# Debye temperature, density, bulk modulus and mean nearest-neighbour distance for a set of crystals that contain scandium

The values in the table below are the Debye temperature, density, bulk modulus and mean nearest-neighbour distance of 10 crystals that contain scandium, calculated with MACE-MPA-0 using MACE.

| crystal | structure | elastic Debye temperature (K) | density (g/cm³) | bulk modulus (GPa) | mean nearest-neighbour distance (Å) |
|---|---|---|---|---|---|
| Sc2TeS2 | Immm | 320.97 | 3.68 | 43 | 2.640 |
| Sc2TiFeO6 | Amm2 | 382.20 | 2.81 | 96 | 1.898 |
| Sc2Sn2O7 | C2/m | 386.37 | 4.47 | 108 | 1.989 |
| YSc2Cu3O6 | C2/m | 403.31 | 4.60 | 124 | 1.930 |
| ScZrAl6 | Fm-3m | 530.09 | 3.59 | 98 | 2.900 |
| Sc2GaN3 | P-6m2 | 565.82 | 4.37 | 146 | 2.103 |
| Sc2ZnO4 | spinel | 586.23 | 4.25 | 158 | 2.071 |
| ScInB2O6 | R-3 | 615.47 | 4.34 | 150 | 1.545 |
| YSc3InN5 | Imm2 | 682.36 | 5.44 | 178 | 2.279 |
| Y2ScN3 | P-3m1 | 684.98 | 5.35 | 174 | 2.379 |

YSc3InN5 comes out with the highest bulk modulus in the table (178 GPa), and Sc2TeS2 with the lowest bulk modulus (43 GPa). The bulk modulus and the Debye temperature broadly go together here, so that a higher bulk modulus usually comes with a higher Debye temperature. An example that does not follow the pattern is Sc2Sn2O7, whose bulk modulus of 108 GPa exceeds the 98 GPa of ScZrAl6, while the Debye temperature of Sc2Sn2O7 (386.37 K) is lower than that of ScZrAl6 (530.09 K). Averaged over the 3 crystals that contain nitrogen, the bulk modulus is 166 GPa, compared with 111 GPa for the rest.